Table of surface energy, band gap and work function for films with (001) faces

This table holds surface energy, band gap and work function for 6 films with (001) faces, each obtained from r2SCAN+D3(BJ) calculations run in the unnamed plane-wave code.

| crystal | crystal structure | film | surface energy (J/m²) | band gap (eV) | work function (eV) |
|---|---|---|---|---|---|
| RuP3(001) | P-1 | 3.6 Å | 1.7 | 0.0 | 5.2 |
| SrSi2(001) | P4_132 | 9.8 Å | 1.1 | 0.0 | 3.6 |
| Ti2AlO5(001) | Cmcm | 9.7 Å | 1.8 | 0.0 | 3.1 |
| TiSi2(001) | Fddd | 10.6 Å | 2.4 | 0.0 | 3.7 |
| InAu3Sb2(001) | I4/mmm | 8.6 Å | 0.5 | 0.0 | 4.6 |
| W2MoSi6(001) | C222 | 19.8 Å | 2.6 | 0.0 | 4.1 |

Surface energy and work function look unrelated across these entries. The surface energy ranges from 0.5 J/m² for InAu3Sb2(001) to 2.6 J/m² for W2MoSi6(001). Mean surface energy: 2.0 J/m² for the 3 entries that contain silicon, 1.3 J/m² for the rest.